**Numerical experiment: formation energy, mean nearest-neighbour distance and shear modulus of crystals that contain hafnium**

Recorded below are the formation energy, mean nearest-neighbour distance and shear modulus of 7 crystals that contain hafnium. Every value was calculated with SevenNet-0 using SevenNet.

```
crystal              formation energy (eV/atom)  mean nearest-neighbour distance (Å)  shear modulus (GPa)
HfNbCl6 (Fm-3m)                           -1.27                               2.4454                   16
Na2Hf3Cl8 (R-3m)                          -1.51                               2.6272                   16
Hf4Ta2In5 (C2/c)                          -0.05                               2.9263                   33
ZrHf5N2 (C2)                              -1.01                               2.2453                   38
HfNbCo2Si2 (Pmc2_1)                       -0.81                               2.4325                   55
ZrHfPb2O6 (P4/mmm)                        -2.49                               2.2545                   74
Hf5TaN6 (Amm2)                            -1.66                               2.2523                  111
```

On the whole, the shear modulus is lower where the mean nearest-neighbour distance is larger. The tendency fails for ZrHfPb2O6 relative to ZrHf5N2: the mean nearest-neighbour distance is larger for ZrHfPb2O6 (2.2545 Å, as against 2.2453 Å), whereas the shear modulus is higher (74 GPa, as against 38 GPa). For HfNbCl6 and HfNbCo2Si2 the mean nearest-neighbour distance is nearly equal (2.4454 Å, 2.4325 Å), while the shear modulus differs markedly (16 GPa, 55 GPa).